Table 1 gives calculated values of volume per atom and formation energy for 12 crystals of three elements. The calculations used r2SCAN and were run in the unnamed code. The mean atomic mass is not a calculated result. It follows directly from the chemical formula.

```
crystal   structure  mean atomic mass (u)  volume per atom (Å³)  formation energy (eV/atom)
FeNiH4         Cmmm                 19.76                   6.7                       0.129
Cu4AuSn       F-43m                 94.98                  14.1                       0.033
TlAuTe2       I-4m2                164.14                  30.6                      -0.033
Ti3Zn2W      P4/mmm                 76.37                  15.6                      -0.176
MgHg4Te5      I-4m2                146.47                  35.2                      -0.362
ZrInNi2    P6_3/mmc                 80.86                  15.9                      -0.428
AlIn4P5         R3m                 64.11                  24.7                      -0.429
ZrNbSi2        R-3m                 60.08                  18.2                      -0.502
Al5InP6        Pmm2                 36.30                  21.3                      -0.679
ZrPtSi         Pnma                104.80                  16.4                      -1.241
Mg2Zn3O5       Imm2                 32.47                  11.8                      -2.113
NbMnO4         P2/c                 35.31                  10.9                      -2.553
```

Of the crystals listed, MgHg4Te5 has the largest volume per atom, at 35.2 Å³. The smallest volume per atom belongs to FeNiH4, at 6.7 Å³. The data show a tendency for the mean atomic mass and the volume per atom to move together. A crystal with a higher mean atomic mass mostly has a larger volume per atom. One exception concerns Cu4AuSn and Al5InP6. Of the two, Cu4AuSn has the higher mean atomic mass, at 94.98 u compared with 36.30 u. Its volume per atom of 14.1 Å³ is nevertheless smaller than the 21.3 Å³ found for Al5InP6.